The table below collects the maximum shift of a host atom and outward shift of the neighbours of 6 point defects in crystals that contain bromine, all of which were calculated with PBE+D3(BJ) in GPAW.

```
crystal     crystal structure                                                                        defect  max. shift of a host atom (Å)  mean outward shift of neighbours (Å)
ZrTiAs2Br2               P2/m                                                  Ti vacancy, cell of 23 atoms                            0.6                                  0.09
GaSBr                    Pmmn                                                  Ga vacancy, cell of 23 atoms                            1.3                                  0.09
ZrBr3                P6_3/mcm                                                  Zr vacancy, cell of 23 atoms                            0.4                                  0.01
ScAgBr4                  R-3m                                                  Ag vacancy, cell of 23 atoms                            0.2                                 -0.10
Sn2I3Br                  P3m1                                    Sn vacancy (next to 6 I), cell of 23 atoms                            0.2                                 -0.10
Al2Se2BrCl               Pmm2  Se-on-Cl antisite, −1.2% biaxial strain in the (001) plane, cell of 24 atoms                            0.1                                 -0.12
```

The maximum shift of a host atom and the outward shift of the neighbours broadly move together in this set, so that crystals with a larger maximum shift of a host atom mostly show a larger outward shift of the neighbours as well. The largest maximum shift of a host atom in the table is found for the Ga vacancy in GaSBr, namely 1.3 Å, and the smallest for the Se-on-Cl antisite in Al2Se2BrCl, namely 0.1 Å.